### Calculated effective electron mass and band gap of crystals of four elements

Below are 12 crystals of four elements. Their effective electron mass and band gap were calculated using r2SCAN as implemented in the unnamed code. Before the calculations, the structures were relaxed using PBEsol.

\begin{tabular}{lrr}
\hline
crystal & electron mass (mₑ) & band gap (eV) \\
\hline
GaInC3N6 (R3c) & 0.9 & 2.48 \\
ZrHfGe2O8 (I-4) & 0.9 & 4.72 \\
CsCuH2O2 (C2) & 0.7 & 2.79 \\
In2SiGeO7 (Cm) & 0.3 & 3.16 \\
Ba2TiPbO6 (Fm-3m) & 0.4 & 2.03 \\
Ba3ZrTi2O9 (P4/mmm) & 0.7 & 2.21 \\
BaCaZr2O6 (Pm) & 0.6 & 3.72 \\
SiGe2PbO8 (Cmm2) & 0.2 & 1.40 \\
Al4Ga4As5P3 (Pm) & 0.2 & 1.48 \\
LuScGa2O6 (Cm) & 0.4 & 3.15 \\
Al2In4Sb3P3 (Cm) & 0.1 & 0.53 \\
LaLuY2O6 (Pm) & 1.2 & 4.50 \\
\hline
\end{tabular}

The effective electron mass generally follows the band gap: where one is larger, the other is usually larger. Compare In2SiGeO7 and Ba3ZrTi2O9: 3.16 eV against 2.21 eV for the band gap, but 0.3 mₑ against 0.7 mₑ for the effective electron mass, so the effective electron mass of In2SiGeO7 is smaller despite its larger band gap. LaLuY2O6 has the largest effective electron mass in the table (1.2 mₑ), and Al2In4Sb3P3 the smallest effective electron mass (0.1 mₑ).